## Work function, surface energy and mean nearest-neighbour distance computed for a set of films with (100) faces

Each of the 7 films with (100) faces in the table was calculated with optB88-vdW in CP2K, and the table gives the resulting work function, surface energy and mean nearest-neighbour distance.

```
crystal,crystal structure,film,work function (eV),surface energy (J/m²),mean nearest-neighbour distance (Å)
HfSi(100),Pnma,6.9 Å,3.1,2.581,2.55
ZrSi(100),Pnma,10.4 Å,3.1,2.468,2.59
NiCu5(100),C2/m,4.1 Å,5.1,1.551,2.48
SrSi2(100),I4_1/amd,4.4 Å,3.1,0.950,2.57
SrPd2As2(100),I4/mmm,8.7 Å,4.1,0.884,2.66
Sr2Pb3(100),P4/mbm,12.6 Å,3.2,0.573,3.29
AuSnAs(100),C2,16.7 Å,5.0,0.537,2.60
```

Of all the entries, Sr2Pb3(100) reaches the largest mean nearest-neighbour distance and NiCu5(100) the smallest, with 3.29 Å and 2.48 Å respectively. There is a general tendency for a larger mean nearest-neighbour distance to go with a lower surface energy. The comparison of HfSi(100) with NiCu5(100) runs against the tendency: the mean nearest-neighbour distance of HfSi(100) is larger (2.55 Å against 2.48 Å), whereas its surface energy is higher (2.581 J/m² against 1.551 J/m²). For ZrSi(100) and SrSi2(100), the mean nearest-neighbour distance is nearly equal (2.59 Å against 2.57 Å), whereas the surface energy differs markedly (2.468 J/m² against 0.950 J/m²).